Formation energy and Poisson's ratio computed for a set of crystals of four elements

This table holds the formation energy and Poisson's ratio for 9 crystals of four elements. None of it is measured: the numbers were computed with SevenNet-0, using SevenNet.

```
crystal      structure  formation energy (eV/atom)  Poisson's ratio
Mo4BP2C          P-3m1                      −0.525             0.40
HfTiPb2O6         P4mm                      −2.479             0.31
TiNi8Si6Ge          R3                      −0.496             0.43
NiAu2Pd3Sn2       Pmm2                      −0.280             0.47
LaGdCu2O4         C2/m                      −2.367             0.39
MgCd4HgS6           Cm                      −0.678             0.37
Ba3Sr2CaO6       P-62m                      −2.584             0.31
Sr2ZrHfO6         P4mm                      −3.312             0.30
YAl2InN4          C2/m                      −0.865             0.32
```

- No crystal in the table has a formation energy above that of NiAu2Pd3Sn2 (−0.280 eV/atom) or below that of Sr2ZrHfO6 (−3.312 eV/atom).
- Crystals with a higher Poisson's ratio tend to have a higher formation energy as well, though this is a tendency and not a strict rule.
- Take LaGdCu2O4 (Poisson's ratio 0.39, formation energy −2.367 eV/atom) and MgCd4HgS6 (Poisson's ratio 0.37, formation energy −0.678 eV/atom). The first has the higher Poisson's ratio, but its formation energy is lower, which goes against the trend.
- If we take only the 4 crystals that contain oxygen, the formation energy averages −2.686 eV/atom. Over the remaining crystals it averages −0.569 eV/atom.